The table lists the mean nearest-neighbour distance and band gap of 19 crystals of three elements, calculated with RPBE+D3 in GPAW. Unlike the other columns, the mean atomic mass follows directly from the formula.

| crystal | structure | mean nearest-neighbour distance (Å) | band gap (eV) | mean atomic mass (u) |
|---|---|---|---|---|
| ZnHg2Te3 | C2 | 2.6980 | 0.504 | 141.56 |
| GaInSb2 | P-4m2 | 2.7364 | 0.000 | 107.02 |
| Sb2Te2S | R3m | 2.9158 | 0.578 | 106.16 |
| Ga4SbAs3 | P-43m | 2.5227 | 0.000 | 78.18 |
| Li2LaSn | Heusler | 3.0432 | 0.000 | 67.88 |
| Ga4As3P | P-43m | 2.4401 | 0.661 | 66.83 |
| Be2BiCl | P3m1 | 2.3096 | 0.000 | 65.61 |
| GaIn2P3 | P-3m1 | 2.6759 | 0.000 | 65.38 |
| Ga3As2P | Imm2 | 2.4247 | 0.757 | 65.00 |
| Ga4As3N | P-43m | 2.2354 | 0.000 | 64.71 |
| GaInS2 | P6_3mc | 2.4635 | 0.926 | 62.17 |
| GaInP2 | P-4m2 | 2.4498 | 0.929 | 61.62 |
| GaInP2 | R3m | 2.4361 | 0.694 | 61.62 |
| Zn2SeS | P-4m2 | 2.3755 | 1.750 | 60.45 |
| CaZn2P2 | P-3m1 | 2.5355 | 0.968 | 46.56 |
| Ca2SeO | P4/mmm | 2.7744 | 2.148 | 43.78 |
| Mg2PBr | P3m1 | 2.5697 | 1.934 | 39.87 |
| Si2SnC3 | P3m1 | 1.8391 | 0.543 | 35.15 |
| Li3PS4 | I-42m | 2.2013 | 2.913 | 22.50 |

Averaged over the 4 crystals that contain sulfur, the band gap is 1.542 eV. Averaged over the others, it is 0.609 eV. A higher mean atomic mass mostly goes with a smaller band gap in this table. One case against the trend: for Sb2Te2S the mean atomic mass is 106.16 u and the band gap is 0.578 eV, for Ga4As3N the mean atomic mass is 64.71 u and the band gap is 0.000 eV. The higher mean atomic mass here comes with the larger band gap.